# Table of shortest interatomic distance, band gap and density for crystals with the wurtzite structure

Here you'll find 9 crystals with the wurtzite structure. For each, the shortest interatomic distance, band gap and density were calculated with PBE in the unnamed plane-wave code.

```
crystal  shortest distance (Å)  band gap (eV)  density (g/cm³)
BiSb                      2.99            0.0              6.4
AgI                       2.87            1.4              5.3
MgTe                      2.82            2.4              3.7
CdSe                      2.68            0.5              5.3
MgSe                      2.60            2.5              3.2
AlAs                      2.48            1.7              3.6
InN                       2.18            0.0              6.7
GaN                       1.97            1.7              5.9
AlN                       1.90            4.0              3.2
```

Here the band gap falls steadily as one element moves down its group: AlN 4.0 eV, GaN 1.7 eV, InN 0.0 eV. The band gap and the density mostly move in opposite directions, so a larger band gap usually means a lower density. Not every pair fits. The band gap of GaN is larger than that of AgI (1.7 eV against 1.4 eV), and still the density of GaN is higher (5.9 g/cm³ against 5.3 g/cm³).